# Values of defect formation energy and density of states near the Fermi level for boron interstitials in crystals that contain nickel

Below are 7 boron interstitials in crystals that contain nickel with their defect formation energy and density of states near the Fermi level. All values were calculated with PBE using VASP 6.6.1.

<table>
<tr><th>crystal</th><th>crystal structure</th><th>defect</th><th>defect formation energy (eV)</th><th>DOS within 0.4 eV of the Fermi level (states/eV per atom)</th></tr>
<tr><td>Co2Ni2Si7Ge</td><td>Fmm2</td><td>B interstitial, cell of 25 atoms</td><td>3.2</td><td>0.248</td></tr>
<tr><td>Co3NiSi8</td><td>Cmmm</td><td>B interstitial, cell of 25 atoms</td><td>2.6</td><td>0.208</td></tr>
<tr><td>In3Ni2</td><td>P-3m1</td><td>B interstitial, cell of 31 atoms</td><td>2.5</td><td>0.327</td></tr>
<tr><td>Ni3Si</td><td>Cu3Au type</td><td>B interstitial, cell of 33 atoms</td><td>1.0</td><td>0.479</td></tr>
<tr><td>Ni</td><td>I4/mmm</td><td>B interstitial, +1.5% biaxial strain in the (001) plane, cell of 28 atoms</td><td>0.2</td><td>1.486</td></tr>
<tr><td>TiNi</td><td>P2_1/m</td><td>B interstitial, −1.5% biaxial strain in the (010) plane, cell of 25 atoms</td><td>0.0</td><td>0.930</td></tr>
<tr><td>Ni3Pt</td><td>Cu3Au type</td><td>B interstitial, cell of 33 atoms</td><td>-0.1</td><td>1.469</td></tr>
</table>

The highest density of states near the Fermi level in the table belongs to the B interstitial in Ni, at 1.486 states/eV per atom, and the lowest density of states near the Fermi level belongs to the B interstitial in Co3NiSi8, at 0.208 states/eV per atom. The density of states near the Fermi level and the defect formation energy mostly move in opposite directions, so a higher density of states near the Fermi level usually means a lower defect formation energy. Not every pair fits. The density of states near the Fermi level of the B interstitial in Co2Ni2Si7Ge is higher than that of the B interstitial in Co3NiSi8 (0.248 states/eV per atom against 0.208 states/eV per atom), and still the defect formation energy of the B interstitial in Co2Ni2Si7Ge is higher (3.2 eV against 2.6 eV). The 3 crystals that contain silicon have a mean density of states near the Fermi level of 0.312 states/eV per atom, the others one of 1.053 states/eV per atom. The defects are neutral, and their energies are for atoms exchanged with the pure elements.